**Lattice parameter a and band gap of crystals of space group Pmm2 that contain phosphorus**

The table holds 7 crystals of space group Pmm2 that contain phosphorus. It lists their lattice parameter a and band gap. SIESTA 5.4.2 was used to compute these with AM05. The mean atomic mass does not come from the calculations. The formula fixes it.

```json
[
  {"crystal": "AlInSbP", "a (Å)": 4.23, "band gap (eV)": 0.34, "mean atomic mass (u)": 74},
  {"crystal": "In4As3P", "a (Å)": 4.29, "band gap (eV)": 0.00, "mean atomic mass (u)": 89},
  {"crystal": "GaTlAsP", "a (Å)": 4.12, "band gap (eV)": 0.00, "mean atomic mass (u)": 95},
  {"crystal": "GaIn3AsP3", "a (Å)": 4.14, "band gap (eV)": 0.45, "mean atomic mass (u)": 73},
  {"crystal": "Ga4As3P", "a (Å)": 3.99, "band gap (eV)": 0.68, "mean atomic mass (u)": 67},
  {"crystal": "TaNb3As2P2", "a (Å)": 3.36, "band gap (eV)": 0.00, "mean atomic mass (u)": 84},
  {"crystal": "Al4As3P", "a (Å)": 4.00, "band gap (eV)": 1.30, "mean atomic mass (u)": 45}
]
```

The band gap mostly falls as the mean atomic mass grows. A few crystals may break this pattern. The series Al4As3P 1.30 eV, Ga4As3P 0.68 eV, In4As3P 0.00 eV replaces one element by the next in its group. Each step lowers the band gap.